The table lists the band gaps of 9 crystals of three elements, calculated with PBE+D3(BJ) in Quantum ESPRESSO 7.5. The calculations used structures relaxed at the PBEsol level. Unlike the other columns, the mean atomic mass follows from the chemical formula rather than from calculation.

| crystal | structure | band gap (eV) | mean atomic mass (u) |
|---|---|---|---|
| SiGeO4 | Cmmm | 3.1 | 27.5 |
| Mg3Se2S | Imm2 | 2.8 | 43.8 |
| GaInO3 | R3c | 1.8 | 46.5 |
| Zn3CdO4 | Pm | 0.4 | 46.6 |
| Al3SbAs2 | P3m1 | 0.7 | 58.8 |
| AlIn2As3 | P3m1 | 0.3 | 80.2 |
| Ga4Sb3N | P-4m2 | 0.0 | 82.3 |
| Cu2TeSe | P3m1 | 0.0 | 83.4 |
| Bi2SO2 | I4/mmm | 0.8 | 96.4 |

The data show a general trend of mean atomic mass falling with increasing band gap. Bi2SO2 deviates from this trend: its band gap (0.8 eV) exceeds that of AlIn2As3 (0.3 eV), yet its mean atomic mass (96.4 u) is higher than that of AlIn2As3 (80.2 u).